For 11 crystals that contain selenium, the density and volume per atom were calculated at the PBEsol level using VASP 6.6.1. The results are collected in the following table. Note on the columns: the mean atomic mass is obtained from the formula, not from the calculations.

| crystal | density (g/cm³) | volume per atom (Å³) | mean atomic mass (u) |
|---|---|---|---|
| BaSrZr2Se6 (P-6m2) | 5.5 | 26.8 | 88 |
| Na3PSe2S2 (Cc) | 3.0 | 22.4 | 40 |
| Zn5PbTe5Se (P3m1) | 5.9 | 29.2 | 104 |
| Cu6Te5Se (Cm) | 6.6 | 22.9 | 92 |
| GaCdSe2Br (P2/m) | 5.3 | 26.3 | 84 |
| TlCuSeS (P-4) | 6.7 | 23.4 | 95 |
| Li4Se3S (P3m1) | 3.4 | 18.0 | 37 |
| GaCuSe2 (P4/mmm) | 6.8 | 17.8 | 73 |
| CdSnSe2 (P4/mmm) | 6.7 | 24.2 | 97 |
| MgZnCdTeSe2 (Cmc2_1) | 4.9 | 27.4 | 81 |
| ZrSeO (half-Heusler) | 5.9 | 17.4 | 62 |

The volume per atom is largest for Zn5PbTe5Se and smallest for ZrSeO, at 29.2 Å³ and 17.4 Å³ respectively. A higher mean atomic mass mostly goes with a larger volume per atom in this table. The trend does not hold for every pair. TlCuSeS has the higher mean atomic mass (95 u against 81 u), yet its volume per atom is smaller than that of MgZnCdTeSe2 (23.4 Å³ against 27.4 Å³).